For 10 crystals that contain zinc, the band gap and maximum zone-centre phonon frequency without LO shift were computed at the PBEsol level with CP2K 2026.2. The values are given in the table.

```
crystal,structure,band gap (eV),"max. phonon at Γ, no LO shift (cm⁻¹)"
ZnSiN2,R3m,0.59,989.90
HfZnN2,P3m1,2.33,700.34
ZnGeN2,R-3m,0.53,605.56
Zn4TeSeS2,P3m1,0.16,327.00
HfZnCu2Se4,I-4,0.98,235.63
TiZn,CsCl type,0.00,235.25
ZnCu,CsCl type,0.00,217.42
ZnTe,P6_422,0.37,198.74
ZnSnSe2,R-3m,0.00,152.03
ZnAu,CsCl type,0.00,146.37
```

In general, a larger band gap went together with a higher maximum zone-centre phonon frequency without LO shift, although not in every case. Against this tendency, the band gap of HfZnCu2Se4 (0.98 eV) exceeded that of ZnGeN2 (0.53 eV), while the maximum zone-centre phonon frequency without LO shift of HfZnCu2Se4, at 235.63 cm⁻¹, was lower than that of ZnGeN2, at 605.56 cm⁻¹. A mean band gap of 1.15 eV was found for the 3 crystals that contain nitrogen, and one of 0.22 eV for the rest.